The effective hole mass and lattice parameter c shown for these 11 crystals of space group R3 that contain oxygen come from PBEsol calculations run in ABINIT.

```
crystal	hole mass (mₑ)	c (Å)
LuAl3O6	2.42	13.212
LuYScAlO6	1.92	13.931
LuAl2GaO6	3.15	13.595
NaSn2BiO6	1.71	14.054
ScGaIn2O6	2.00	14.220
Mg2GeSnO6	2.05	13.641
Al2GaInO6	1.75	13.411
AlGa3O6	1.47	13.328
TiPbBi2O6	1.02	15.030
Li2SnTeO6	2.36	13.676
ZnCdSn2O6	2.57	14.385
```

The effective hole mass ranges from 1.02 mₑ for TiPbBi2O6 to 3.15 mₑ for LuAl2GaO6. The effective hole mass does not follow the lattice parameter c in any clear way here.

Averaged over the 3 crystals that contain lutetium, the effective hole mass is 2.50 mₑ, against 1.87 mₑ for the rest. For LuAl2GaO6 and Mg2GeSnO6, the lattice parameter c is close, at 13.595 Å and 13.641 Å. The effective hole mass, at 3.15 mₑ and 2.05 mₑ, is not.